Calculations with PET-OMat-S in UPET were carried out for 13 crystals of space group R3m. The table gives the resulting elastic constant C11, estimated Vickers hardness and elastic constant C33.

| crystal | C11 (GPa) | estimated Vickers hardness (GPa) | C33 (GPa) |
|---|---|---|---|
| AlIn3Sb3As | 70 | 3.29 | 62 |
| Ga2In2SbAs3 | 80 | 3.59 | 96 |
| GaIn3SbAs3 | 88 | 3.91 | 93 |
| In5As4P | 91 | 4.05 | 99 |
| In2AsP | 96 | 4.30 | 103 |
| Al2Ga2Sb3As | 96 | 4.58 | 104 |
| Al2Ga2SbAs3 | 106 | 5.30 | 121 |
| AlInP2 | 123 | 5.48 | 136 |
| Al4InAs2P3 | 130 | 6.00 | 142 |
| Al2GaIn2N5 | 272 | 12.69 | 340 |
| AlGa3InN5 | 396 | 14.10 | 457 |
| GaAlN2 | 365 | 17.35 | 395 |
| B2PN | 431 | 28.33 | 588 |

As a rule, the crystals whose elastic constant C11 is higher are also those whose estimated Vickers hardness is higher. The tendency is not without exceptions. Not every pair follows the trend, however. AlGa3InN5 has a higher elastic constant C11 than GaAlN2, with 396 GPa compared with 365 GPa, but its estimated Vickers hardness of 14.10 GPa is lower than the 17.35 GPa of GaAlN2.

These results do not demonstrate that all of the crystals can be made, and some exist only as hypothetical structures.